For 7 crystals that contain titanium, the table gives the volume per atom, formation energy and density. The values come from calculations with PBE, carried out in VASP 6.6.1. The column of mean atomic masses is taken from the formulas rather than computed.

\begin{tabular}{lrrrr}
\hline
crystal & volume per atom (Å³) & formation energy (eV/atom) & mean atomic mass (u) & density (g/cm³) \\
\hline
Ti3Si3N8 (R-3m) & 9.785 & -1.003 & 24 & 4.12 \\
Sc3TiN4 (Pm-3m) & 10.963 & -1.856 & 30 & 4.52 \\
Mg2HfTiO6 (R3m) & 13.064 & -2.768 & 37 & 4.72 \\
TiZnSeC (Pmm2) & 17.752 & -0.187 & 51 & 4.78 \\
BaCaTi2O6 (Cmcm) & 12.342 & -3.104 & 37 & 4.97 \\
Ti2VMoN4 (Cm) & 9.575 & -1.186 & 37 & 6.47 \\
TiVGa5 (Pmc2\_1) & 16.158 & -0.302 & 64 & 6.57 \\
\hline
\end{tabular}

Crystals with a higher mean atomic mass tend to have a higher density as well. TiZnSeC and Ti2VMoN4 form an exception. The mean atomic mass of TiZnSeC (51 u) is higher than that of Ti2VMoN4 (37 u). Even so, the density of TiZnSeC (4.78 g/cm³) is lower than that of Ti2VMoN4 (6.47 g/cm³). Density is mean atomic mass over volume per atom. The atoms of TiZnSeC are heavier than those of Ti2VMoN4. The volume per atom of TiZnSeC, at 17.752 Å³, exceeds that of Ti2VMoN4, at 9.575 Å³, by a greater factor. Hence TiZnSeC is the less dense of the two. Of all crystals in the table, TiVGa5 has the highest density, at 6.57 g/cm³. The lowest density belongs to Ti3Si3N8, at 4.12 g/cm³.